# Volume per atom, elastic constant C13 and elastic constant C33 of crystals of space group P-4m2

The volume per atom, elastic constant C13 and elastic constant C33 of 18 crystals of space group P-4m2 are shown below. They were computed with UPET 0.3.1 at the PET-OMat-S level.

<table>
<tr><th>crystal</th><th>volume per atom (Å³)</th><th>C13 (GPa)</th><th>C33 (GPa)</th></tr>
<tr><td>NaZnCuTe2</td><td>26.312</td><td>27.1</td><td>64.1</td></tr>
<tr><td>SiGeSn2</td><td>29.009</td><td>33.1</td><td>76.2</td></tr>
<tr><td>ZrSnSe4</td><td>25.806</td><td>34.5</td><td>60.6</td></tr>
<tr><td>HgSnS2</td><td>30.732</td><td>37.8</td><td>45.6</td></tr>
<tr><td>Y2AgAuSb4</td><td>24.461</td><td>47.9</td><td>91.4</td></tr>
<tr><td>Si7Ge</td><td>20.769</td><td>53.6</td><td>142.1</td></tr>
<tr><td>Zr2HfNbO8</td><td>11.320</td><td>54.5</td><td>249.5</td></tr>
<tr><td>V3Ga2Fe3N2</td><td>11.525</td><td>71.6</td><td>286.9</td></tr>
<tr><td>MnAl2ReGe2</td><td>15.983</td><td>82.3</td><td>255.8</td></tr>
<tr><td>Cd3Cu7Ag2</td><td>15.063</td><td>89.1</td><td>124.6</td></tr>
<tr><td>V3Ga2Co3N2</td><td>11.368</td><td>106.2</td><td>312.7</td></tr>
<tr><td>Hf2NiPtGe2</td><td>18.188</td><td>106.6</td><td>228.8</td></tr>
<tr><td>Hf4Ti2SiGeO16</td><td>11.871</td><td>136.7</td><td>404.8</td></tr>
<tr><td>Al2Ni3Cu3</td><td>11.744</td><td>143.4</td><td>186.8</td></tr>
<tr><td>MnFeCo2Ni4</td><td>11.105</td><td>149.4</td><td>225.1</td></tr>
<tr><td>AlInB2N4</td><td>9.173</td><td>152.2</td><td>429.9</td></tr>
<tr><td>NbPt2Mo5</td><td>15.986</td><td>157.6</td><td>400.1</td></tr>
<tr><td>SnC3</td><td>10.392</td><td>158.5</td><td>385.3</td></tr>
</table>

Most crystals with a larger volume per atom show a lower elastic constant C33. Compare NbPt2Mo5 and MnFeCo2Ni4. The volume per atom is 15.986 Å³ for NbPt2Mo5 and 11.105 Å³ for MnFeCo2Ni4. The elastic constant C33 is 400.1 GPa for NbPt2Mo5 and 225.1 GPa for MnFeCo2Ni4. So NbPt2Mo5 has the larger volume per atom but the higher elastic constant C33. Hf4Ti2SiGeO16 and Zr2HfNbO8 likewise depart from the pattern. Although Hf4Ti2SiGeO16 has a larger volume per atom (11.871 Å³ versus 11.320 Å³), its elastic constant C33 is higher (404.8 GPa versus 249.5 GPa). Averaged over the 4 crystals that contain tin, the volume per atom is 23.985 Å³. Averaged over the others, it is 15.348 Å³. Hf4Ti2SiGeO16 and Al2Ni3Cu3 have nearly the same volume per atom, 11.871 Å³ and 11.744 Å³. Their elastic constant C33 differs clearly, at 404.8 GPa and 186.8 GPa. The volume per atom ranges from 9.173 Å³ for AlInB2N4 to 30.732 Å³ for HgSnS2.